The table below lists the calculated minimum direct gap, electron affinity and ionisation energy of 11 films with (11-20) faces that contain sulfur, obtained with HSE06@PBE in GPAW 26.7.0. The geometries were taken from an earlier relaxation carried out with PBEsol.

| crystal | crystal structure | film | minimum direct gap (eV) | electron affinity (eV) | ionisation energy (eV) |
|---|---|---|---|---|---|
| NaBiS2(11-20) | R-3m | 8.0 Å | 2.7 | 2.7 | 5.19 |
| LiYS2(11-20) | R-3m | 5.8 Å | 2.4 | 2.6 | 5.07 |
| BaCaS2(11-20) | R-3m | 8.5 Å | 3.3 | 1.6 | 4.81 |
| ZnHgS2(11-20) | P3m1 | 7.9 Å | 2.5 | 4.1 | 6.59 |
| KBiS2(11-20) | R-3m | 8.2 Å | 2.7 | 2.2 | 4.87 |
| GeS(11-20) | R3m | 3.8 Å | 2.2 | 3.6 | 5.36 |
| LiNbS3(11-20) | R-3 | 6.1 Å | 2.1 | 4.9 | 6.96 |
| Pb2SeS(11-20) | P3m1 | 5.0 Å | 2.4 | 2.6 | 4.89 |
| Zn2SeS(11-20) | P3m1 | 7.8 Å | 3.5 | 3.2 | 6.72 |
| Pb2TeS(11-20) | P3m1 | 4.3 Å | 1.8 | 3.4 | 5.08 |
| MgPbSeS(11-20) | R3m | 8.0 Å | 2.5 | 3.1 | 5.49 |

The ionisation energy and the electron affinity tend to rise together, with a higher ionisation energy generally accompanied by a larger electron affinity. Zn2SeS(11-20) does not fit this tendency: its ionisation energy is higher than that of GeS(11-20) (6.72 eV against 5.36 eV), yet its electron affinity is smaller (3.2 eV against 3.6 eV).